Calculated values (SevenNet-l3i5, SevenNet) of the Debye temperature and mean nearest-neighbour distance are tabulated for 17 crystals of three elements.

| crystal | structure | elastic Debye temperature (K) | mean nearest-neighbour distance (Å) |
|---|---|---|---|
| TiVC2 | Fd-3m | 845 | 2.112 |
| NbSi7C8 | R3m | 791 | 1.910 |
| CrFeB2 | I4_1md | 698 | 1.956 |
| Al4PN3 | Pm | 683 | 1.957 |
| ScGaO3 | R32 | 584 | 2.014 |
| Zr4TiO10 | R-3m | 579 | 2.169 |
| Mg2Ge3O8 | P6_3mc | 577 | 1.935 |
| MgCdO2 | P4/mmm | 468 | 2.289 |
| MgZnO2 | Pmc2_1 | 462 | 1.992 |
| Hf3Si3N8 | R3 | 447 | 1.815 |
| CoNiCu2 | P4mm | 419 | 2.486 |
| ScIn3N4 | P3m1 | 374 | 2.155 |
| Ta6AlSi | Pm-3 | 289 | 2.654 |
| AlW4S8 | F-43m | 270 | 2.345 |
| NiRuGe2 | P4/mmm | 215 | 2.574 |
| Cu3Pd3Sn2 | Pmm2 | 209 | 2.697 |
| MnCdTe2 | I-42d | 155 | 2.784 |

A larger mean nearest-neighbour distance tends to go with a lower Debye temperature, though not in every case. TiVC2 and Hf3Si3N8 run against this. TiVC2 has the larger mean nearest-neighbour distance (2.112 Å against 1.815 Å), but its Debye temperature, 845 K, is higher than the 447 K of Hf3Si3N8. Debye temperature: maximum for TiVC2 (845 K), minimum for MnCdTe2 (155 K).